**Calculated mean nearest-neighbour distance and density in crystals that contain sulfur**

Here 7 crystals that contain sulfur are listed with mean nearest-neighbour distance and density. These values were calculated in Quantum ESPRESSO 7.5 with PBEsol. No calculation enters the mean atomic mass. It is fixed by the composition.

| crystal | mean nearest-neighbour distance (Å) | mean atomic mass (u) | density (g/cm³) |
|---|---|---|---|
| Y2GaInS6 (P-6m2) | 2.5086 | 55.5 | 3.97 |
| Na6ZnSe2S2 (Cmc2_1) | 2.6246 | 38.7 | 2.85 |
| W2S5O (I4/mmm) | 2.1689 | 68.0 | 4.98 |
| Cd3SnS4 (P4/mmm) | 2.6827 | 73.0 | 5.89 |
| TaAsS4 (Cmmm) | 2.4296 | 64.0 | 5.16 |
| Cu4SeSO2 (P2) | 2.0379 | 49.7 | 5.82 |
| PbSnS2 (P4/mmm) | 2.9113 | 97.5 | 6.56 |

Crystals with a higher density mostly have a higher mean atomic mass as well. The rule has exceptions. Compare Cu4SeSO2 with W2S5O. The density of Cu4SeSO2 is higher: 5.82 g/cm³ against 4.98 g/cm³. The mean atomic mass of Cu4SeSO2 is lower: 49.7 u against 68.0 u. W2S5O has the heavier atoms of the two. It is still the less dense one. Its atoms take up more room, at 22.66 Å³ per atom against 14.16 Å³ for Cu4SeSO2. Density is the mean atomic mass divided by the volume per atom, so this explains the difference. Of the crystals in the table, PbSnS2 has the highest density, at 6.56 g/cm³. The lowest density belongs to Na6ZnSe2S2, at 2.85 g/cm³.

Some crystals in this set exist only on paper. Calculations of this kind cannot tell which ones can be made.